Below are 11 films that contain tantalum with their density of states near the Fermi level and work function, each calculated with r2SCAN+SOC using the unnamed code. Crystal structures come from a prior relaxation with PBE.

```
crystal           crystal structure                     film  DOS within 0.2 eV of the Fermi level (states/eV per atom)  work function (eV)
TaNb2N3(10-10)                    –   8 Å, Ta at the surface                                                      0.455               4.073
Ta3Mo2Si10(0001)                  –  11 Å, Mo at the surface                                                      0.491               4.428
TiTaN2(10-10)                 P-3m1                    7.6 Å                                                      0.536               4.126
TiTaAl4(010)                   Amm2                    3.9 Å                                                      0.543               4.183
Ta2NbGe6(001)                  C222                   13.6 Å                                                      0.563               4.459
TaSi2(0001)                  P6_222                   13.2 Å                                                      0.605               4.232
TaW2N3(11-20)                 P-6m2                    4.4 Å                                                      0.636               4.191
Ta3Nb2Si10(0001)                  –  11 Å, Nb at the surface                                                      0.665               4.080
Ti2Ta3Si10(0001)                  –  11 Å, Ti at the surface                                                      0.681               3.924
Ta4Nb3Mo11(100)                   –   8 Å, Ta at the surface                                                      0.893               3.794
TaN(11-20)                  WC type                    4.4 Å                                                      0.942               4.269
```

Knowing the work function of a crystal in this table says little about its density of states near the Fermi level.